Crystals that contain oxygen: net spin moments per atom

We run SIESTA 5.4.2 with optB88-vdW on 9 crystals that contain oxygen and report their calculated net spin moments per atom in the table. The structures come from a prior relaxation with PBE. We derive the mean atomic mass from the formula, not from the calculations.

```
crystal,mean atomic mass (u),net moment per atom (μB)
MgCuW2O8 (P2),48.63,0.08
Sr2NbRuO6 (I4/m),46.52,0.09
VBiSe2O2 (Cmmm),74.98,0.12
TiVO4 (I-4m2),27.13,0.16
Sc2NbCoO6 (C2/m),33.77,0.20
Ca2FeSbO6 (P2_1/m),35.38,0.46
SrCoO3 (cubic perovskite),38.91,0.51
MnHgO3 (cubic perovskite),60.70,0.60
MoO2 (P4_2/mnm),42.65,0.64
```

MoO2 shows the largest net spin moment per atom in the table (0.64 μB), while MgCuW2O8 shows the smallest (0.08 μB). We find no clear link between the mean atomic mass and the net spin moment per atom in this set.